### Calculated formation energies of crystals of space group Fd-3m

In this round I calculated formation energies for 17 crystals of space group Fd-3m using VASP 6.6.1 with PBE, and I list the values here. The mean atomic mass column is taken from the formulas and not from any of the runs.

| crystal | formation energy (eV/atom) | mean atomic mass (u) |
|---|---|---|
| GaH3 | 0.243 | 18.19 |
| Na8VP4 | -0.415 | 27.60 |
| Ti2C | -0.701 | 35.91 |
| Mg3MnFe2 | 0.077 | 39.92 |
| Mn3S4 | -0.534 | 41.86 |
| Zn3S4 | -0.304 | 46.34 |
| V3Ni2Si | -0.296 | 49.72 |
| NbCr3Ni2C | 0.041 | 54.04 |
| Zn6Cr6B | 0.204 | 55.01 |
| Zn6Co7Ge2 | -0.046 | 63.34 |
| In2CO | 0.097 | 64.41 |
| Cd2Bi2O7 | -0.892 | 68.62 |
| Zr3AlCo2 | -0.379 | 69.75 |
| Sn2Bi2O7 | -1.480 | 69.76 |
| Ta3MnGa2C | -0.443 | 107.03 |
| Sm3CdNi2 | -0.164 | 113.48 |
| Hf3Mn2Cr | -0.146 | 116.22 |

Of the crystals in the table, GaH3 has the highest formation energy (0.243 eV/atom) and Sn2Bi2O7 the lowest formation energy (-1.480 eV/atom). Knowing the mean atomic mass of a crystal here tells me little about its formation energy. Zr3AlCo2 and Sn2Bi2O7 have nearly the same mean atomic mass (69.75 u and 69.76 u), yet their formation energy differs clearly, at -0.379 eV/atom against -1.480 eV/atom.